Table of distance to the site's neighbours, change in volume per atom and maximum gap near the Fermi level for point defects in crystals that contain aluminium

For this table I ran the unnamed code with PBEsol on 15 point defects in crystals that contain aluminium and took their distance to the site's neighbours, change in volume per atom and maximum gap near the Fermi level from the output.

| crystal | crystal structure | defect | mean distance to neighbours (Å) | change in volume (%) | max. gap near the Fermi level (eV) |
|---|---|---|---|---|---|
| LiZrAlPd | F-43m | Mg-doped, cell of 32 atoms | 2.787 | 1.311 | 0.503 |
| AlGa2As3 | Imm2 | Bi-doped, +0.75% biaxial strain in the (001) plane, cell of 30 atoms | 2.658 | 1.437 | 0.655 |
| LaAlO3 | R-3c | 25% Ru | 2.013 | 3.286 | 1.850 |
| InAlSb2 | R3m | Hg-doped, cell of 28 atoms | 2.752 | -0.471 | 0.312 |
| AlGa2Sb3 | C222_1 | 12.5% Mg | 2.747 | 1.151 | 0.322 |
| Al4CdP4Se | R3m | S-doped, cell of 40 atoms | 2.467 | -0.633 | 1.471 |
| AlBiO3 | R3c | Cd-doped, cell of 40 atoms | 2.401 | -1.455 | 3.069 |
| Sc4Al2GaInN8 | P2/m | Zn-doped, cell of 32 atoms | 2.222 | 0.976 | 0.874 |
| Al8SbAs7 | C2 | Hg-doped, cell of 32 atoms | 2.634 | 0.959 | 1.041 |
| Al4SeC2S | I-4 | Sb-doped, cell of 64 atoms | 2.580 | 0.902 | 0.707 |
| AlN | wurtzite | O-doped, +2.4% biaxial strain in the (0001) plane, cell of 48 atoms | 1.979 | 0.531 | 3.388 |
| YAlO3 | R32 | Sn-doped, cell of 40 atoms | 2.230 | 2.458 | 2.153 |
| GaAlP2 | P3m1 | 12.5% Se | 2.527 | 1.878 | 1.265 |
| NbAlO4 | C2/m | 25% Ga | 1.974 | 1.482 | 3.570 |
| Al5As2P3 | I-4m2 | Zn-doped, cell of 50 atoms | 2.420 | -0.125 | 1.213 |

There is a loose tendency for crystals with a larger maximum gap near the Fermi level to have a smaller distance to the site's neighbours. S-doped Al4CdP4Se and Zn-doped Sc4Al2GaInN8 don't fit the trend. Although S-doped Al4CdP4Se has the larger maximum gap near the Fermi level (1.471 eV versus 0.874 eV), its distance to the site's neighbours is larger: 2.467 Å against 2.222 Å.